# Calculated formation energies for crystals that contain tungsten

We calculated the formation energies of 16 crystals that contain tungsten with r2SCAN in GPAW 26.7.0, and the table collects the results. The mean atomic mass was obtained from the chemical formula rather than from the calculations.

```
crystal	structure	formation energy (eV/atom)	mean atomic mass (u)
V2W2Si5Ge3	Pm	-0.203	69
W2MoO9	P-3m1	-2.167	51
W2MoSi4Ge2	Fmm2	-0.202	80
Rh7W	Fm-3m	-0.101	113
WMoC2	P-6m2	-0.223	76
TiVW2N2	C222	-0.703	82
BaWO4	I4_1/a	-2.878	64
Hf2WGeO8	P2	-2.731	62
Re7W3	P3m1	0.184	185
Ti3VW2N6	Amm2	-1.215	54
TaNb2WO8	Cmm2	-2.593	57
W3P2N	P-62c	-0.087	105
HfTaWN3	P3m1	-0.870	98
Ta3WC4	C2/c	-0.500	97
K2WBr5Cl	I4mm	-1.320	77
TaRuW	Amm2	-0.074	155
```

- A higher formation energy tends to go with a higher mean atomic mass in this table.
- The tendency does not hold for V2W2Si5Ge3 and HfTaWN3. Although V2W2Si5Ge3 has the higher formation energy, −0.203 eV/atom compared with −0.870 eV/atom, its mean atomic mass of 69 u is lower than the 98 u of HfTaWN3.
- Of the crystals listed, 4 contain oxygen. Their mean formation energy is −2.592 eV/atom, compared with −0.443 eV/atom for the others.
- Of all entries, Re7W3 has the highest formation energy (0.184 eV/atom) and BaWO4 has the lowest (−2.878 eV/atom).